# Point defects in crystals that contain chlorine: gap between filled and empty levels and maximum atomic spin moment

The gap between filled and empty levels and maximum atomic spin moment in this table come from PBEsol calculations in FLEUR and cover 6 point defects in crystals that contain chlorine.

\begin{tabular}{lrrrr}
\hline
crystal & crystal structure & defect & gap between filled and empty levels (eV) & max. spin moment of an atom (μB) \\
\hline
Ca2NCl & R-3m & Ge-doped, cell of 28 atoms & 0.00 & 0.310 \\
KNa4Cl5 & Immm & H interstitial, cell of 31 atoms & 1.86 & 0.443 \\
Na2HCl & R-3m & Te-doped, −0.8\% biaxial strain in the (0001) plane, cell of 28 atoms & 0.00 & 0.470 \\
Sr2NCl & R-3m & C-doped, +1\% biaxial strain in the (0001) plane, cell of 28 atoms & 0.16 & 0.525 \\
AlCl3 & – & 16.7\% Se, sheet & 0.56 & 0.568 \\
LiCl & R-3m & 12.5\% S, +1\% biaxial strain in the (111) plane & 0.00 & 0.620 \\
\hline
\end{tabular}

I looked for a link between gap between filled and empty levels and maximum atomic spin moment here and did not find a clear one.